### Table of minimum optical phonon frequency, band gap and density for crystals of space group Pmc2_1

This table covers 6 crystals of space group Pmc2_1. Its columns hold the minimum optical phonon frequency, band gap and density, which we obtain from PBEsol calculations in the unnamed plane-wave code. The formula gives the mean atomic mass directly, independent of the calculations.

```
crystal  min. optical phonon at Γ (cm⁻¹)  mean atomic mass (u)  band gap (eV)  density (g/cm³)
MgZnTe2                             35.9                 86.22           1.59             4.68
In2PN                               58.3                 68.66           0.00             5.72
MgZnSe2                             47.4                 61.91           1.81             4.24
GaAlAs2                             55.1                 61.64           0.98             4.50
MgZnS2                              63.4                 38.45           2.62             3.06
MgZnO2                              95.6                 30.42           2.03             4.27
```

Of all entries, MgZnS2 shows the largest band gap (2.62 eV), while In2PN shows the smallest band gap (0.00 eV). Crystals with a higher density mostly have a smaller band gap. MgZnTe2 and GaAlAs2 break the tendency. The density is higher for MgZnTe2 (4.68 g/cm³, against 4.50 g/cm³), while the band gap is larger for MgZnTe2 (1.59 eV, against 0.98 eV).